### Band gap and electron affinity of films with (100) faces from calculation

For this numerical experiment the band gap and electron affinity of 13 films with (100) faces were calculated with HSE06, using VASP 6.6.1, and the results are collected in the following table. The structures used here were not relaxed in the present calculations but had previously been relaxed with PBEsol.

```json
[
  {"crystal": "ZrGeO4(100)", "crystal structure": "I-4m2", "film": "7.6 Å", "band gap (eV)": 4.5, "electron affinity (eV)": 3.31},
  {"crystal": "Cd3Te2Se(100)", "crystal structure": "I-4m2", "film": "9.0 Å", "band gap (eV)": 2.1, "electron affinity (eV)": 3.70},
  {"crystal": "BaIF(100)", "crystal structure": "P4/nmm", "film": "11.5 Å", "band gap (eV)": 4.5, "electron affinity (eV)": 1.30},
  {"crystal": "HfTiO4(100)", "crystal structure": "C2", "film": "9.7 Å", "band gap (eV)": 4.7, "electron affinity (eV)": 4.03},
  {"crystal": "Zn3Hg3Se4S2(100)", "crystal structure": "–", "film": "11 Å, S at the surface", "band gap (eV)": 1.9, "electron affinity (eV)": 4.36},
  {"crystal": "KAgTe(100)", "crystal structure": "P4/nmm", "film": "14.2 Å", "band gap (eV)": 1.6, "electron affinity (eV)": 2.38},
  {"crystal": "Si3Ge2(100)", "crystal structure": "C2/m", "film": "9.8 Å, H-capped", "band gap (eV)": 1.6, "electron affinity (eV)": 3.27},
  {"crystal": "YAl4N5(100)", "crystal structure": "C2/m", "film": "17.4 Å", "band gap (eV)": 1.1, "electron affinity (eV)": 4.70},
  {"crystal": "MgZnHg3Te5(100)", "crystal structure": "Imm2", "film": "9.1 Å", "band gap (eV)": 1.7, "electron affinity (eV)": 3.83},
  {"crystal": "In3SbP2(100)", "crystal structure": "Imm2", "film": "8.6 Å", "band gap (eV)": 1.8, "electron affinity (eV)": 3.55},
  {"crystal": "GePbSeS(100)", "crystal structure": "Pmn2_1", "film": "8.1 Å", "band gap (eV)": 1.4, "electron affinity (eV)": 3.62},
  {"crystal": "TiO2(100)", "crystal structure": "P4_2/mnm", "film": "11.5 Å", "band gap (eV)": 3.6, "electron affinity (eV)": 5.07},
  {"crystal": "SiGeSn(100)", "crystal structure": "C2/m", "film": "12.4 Å, H-capped", "band gap (eV)": 1.1, "electron affinity (eV)": 3.65}
]
```

The electron affinity of TiO2(100), 5.07 eV, is the largest in the set, whereas that of BaIF(100), 1.30 eV, is the smallest. The values of electron affinity give no useful indication of the band gap within this set of crystals. Although the electron affinity is almost identical for ZrGeO4(100) (3.31 eV) and Si3Ge2(100) (3.27 eV), their band gap differs markedly, at 4.5 eV against 1.6 eV.